## Survey of volume per atom and lattice parameter c across crystals of space group Aem2 that contain germanium

Listed below are the volume per atom and lattice parameter c of 7 crystals of space group Aem2 that contain germanium, as obtained from calculations at the r2SCAN level with VASP 6.6.1.

```
crystal     volume per atom (Å³)   c (Å)
Cu2HgGeTe4                 28.96  12.174
ZnCu2GeTe4                 27.22  12.000
CdGeAs2                    25.52  11.556
CdCu2GeS4                  19.85  10.861
ZnCu2GeS4                  18.55  10.522
Ti2Si3Ge                   14.60   8.369
W2Si3Ge                    13.83   7.893
```

With a lattice parameter c of 12.174 Å, Cu2HgGeTe4 stands at the top of the set. W2Si3Ge stands at the bottom, with 7.893 Å. Without exception, each crystal occupies the same position whether the table is ordered by volume per atom or by lattice parameter c. Taking separately the 4 crystals that contain copper, one finds a mean lattice parameter c of 11.389 Å for them and of 9.273 Å for the rest.

It should be kept in mind that such calculations do not show whether every one of these crystals can be synthesised. Some are known only on paper.